### Crystals that contain sodium: minimum direct gaps

For 10 crystals that contain sodium, minimum direct gaps were calculated with TPSS in VASP and are tabulated below. The calculations use structures previously relaxed with r2SCAN. The column of mean atomic mass follows directly from each formula.

```
crystal             minimum direct gap (eV)  mean atomic mass (u)
Na2PtH6 (Fm-3m)                         4.7                 27.46
NaSbO2 (C2/c)                           1.5                 44.19
BaNaTiBiO6 (F-43m)                      1.0                 51.32
NaAlTeS (Pmm2)                          0.8                 52.41
BaNaZrBiO6 (F-43m)                      1.7                 55.65
NaSnP (P6_3mc)                          1.2                 57.56
NaTaN2 (R-3m)                           1.1                 57.99
BaNaHfBiO6 (F-43m)                      1.8                 64.38
NaHf2BiO6 (P4/mmm)                      2.8                 68.49
NaI (rock salt)                         4.0                 74.95
```

Sorting by mean atomic mass reveals no consistent pattern in the minimum direct gap.

Calculations of this kind cannot confirm that every crystal here can be made. Some exist only on paper.